The table lists the change in volume per atom and maximum gap near the Fermi level of 13 point defects in crystals that contain strontium, calculated with PBEsol in GPAW 26.7.0.

| crystal | crystal structure | defect | change in volume (%) | max. gap near the Fermi level (eV) |
|---|---|---|---|---|
| SrSnO3 | Imma | 16.7% Cl | 18.653 | 0.807 |
| BaSrCa2Sn2 | Pmn2_1 | K-doped, cell of 24 atoms | 1.345 | 0.229 |
| BaSrTi2O6 | Amm2 | 8.33% F | 0.592 | 1.949 |
| Sr2Ca2SiGe | Pmn2_1 | Sc-doped, cell of 24 atoms | -1.789 | 0.375 |
| Ba3Sr3P4O16 | C2/m | Cl-doped, cell of 26 atoms | 13.421 | 1.837 |
| Sr2HfTiO6 | I4/m | 16.7% N | 1.897 | 1.631 |
| SrInAs | P3m1 | 16.7% Na | -1.735 | 0.251 |
| SrTiO3 | cubic perovskite | Ba-doped, cell of 40 atoms | 0.826 | 1.840 |
| SrLi4Se2I2 | P4/mmm | Cl-doped, cell of 36 atoms | -1.629 | 2.259 |
| SrH2 | fluorite | Ag-doped, cell of 48 atoms | -0.689 | 1.108 |
| BaSrScTaO6 | F-43m | Hf-doped, cell of 40 atoms | 0.496 | 3.072 |
| SrClF | P4/nmm | 25% O | 1.594 | 4.944 |
| SrB4S7 | Pmn2_1 | K-doped, cell of 48 atoms | 0.361 | 2.588 |

The smallest change in volume per atom in the table is that of Sc-doped Sr2Ca2SiGe (-1.789 %), and the largest change in volume per atom is that of SrSnO3 with 16.7% Cl (18.653 %). No clear relation between change in volume per atom and maximum gap near the Fermi level is apparent in this table. Separating the 6 crystals that contain oxygen from the others gives mean change in volume per atom values of 5.981 % and -0.363 %, respectively.